A table of distance to the site's neighbours and change in volume per atom for germanium-doped crystals

Using UPET with PET-OMat-S, the distance to the site's neighbours and change in volume per atom were calculated for 12 germanium-doped crystals. The table below shows what came out.

```
crystal     crystal structure                                                             defect  mean distance to neighbours (Å)  change in volume (%)
Sr2As                  I4/mmm                                         Ge-doped, cell of 30 atoms                             3.36                   0.5
In3Sb2As                 P3m1                                         Ge-doped, cell of 24 atoms                             2.69                   0.0
AlGaSbAs                 Pmm2                                         Ge-doped, cell of 32 atoms                             2.61                   0.3
TiAs                 P6_3/mmc                                         Ge-doped, cell of 32 atoms                             2.56                   0.0
Al2In2BiP3                 Pm                                         Ge-doped, cell of 32 atoms                             2.52                  -2.0
Ga2InSb2P                P3m1                                         Ge-doped, cell of 24 atoms                             2.50                  -2.8
AlAs                    I-4m2  Ge-doped, −1% biaxial strain in the (001) plane, cell of 54 atoms                             2.42                   0.3
MnGa4                   Im-3m                                         Ge-doped, cell of 30 atoms                             2.38                   0.1
Al3BiO6                    R3                                         Ge-doped, cell of 40 atoms                             2.21                  -1.7
InCuO2                   R-3m                                         Ge-doped, cell of 28 atoms                             1.98                  -3.0
GaInN2                  P-4m2  Ge-doped, −2% biaxial strain in the (001) plane, cell of 32 atoms                             1.91                   0.1
Al2SiO5                   P-1                                         Ge-doped, cell of 32 atoms                             1.76                   1.4
```

Of all the crystals in the table, Ge-doped Sr2As has the largest distance to the site's neighbours, at 3.36 Å, and Ge-doped Al2SiO5 has the smallest distance to the site's neighbours, at 1.76 Å. It is natural to ask whether the change in volume per atom and the distance to the site's neighbours are linked. For the crystals in this table, there is no clear sign that they are. We can split the table into two groups. The 3 crystals that contain oxygen have an average distance to the site's neighbours of 1.98 Å, and the other crystals average 2.55 Å.